# Poisson's ratio and lattice parameter a of crystals with the cubic Laves structure: calculated values

We calculated the Poisson's ratio and lattice parameter a of 6 crystals with the cubic Laves structure with CHGNet 0.3.0, running the chgnet package, and the values are set out in the table below. The mean atomic mass was derived from the formula of each crystal rather than from the calculations.

```
crystal,Poisson's ratio,mean atomic mass (u),a (Å)
HfCd2,0.400,134,7.9730
HfZn2,0.395,103,7.3581
HfCo2,0.407,99,6.8669
DyAl2,0.429,72,7.8660
LaAl2,0.411,64,8.1411
ScAl2,0.419,33,7.5738
```

Crystals with a higher mean atomic mass tended to have a lower Poisson's ratio. One exception was HfCd2: its mean atomic mass was higher than that of HfZn2 (134 u against 103 u), yet its Poisson's ratio, 0.400, was higher than the 0.395 of HfZn2. Splitting the table into the 3 crystals that contain aluminium and the rest gave mean values of the Poisson's ratio of 0.420 and 0.401, respectively. Among the crystals of the table, DyAl2 had the highest Poisson's ratio, at 0.429, and HfZn2 the lowest, at 0.395.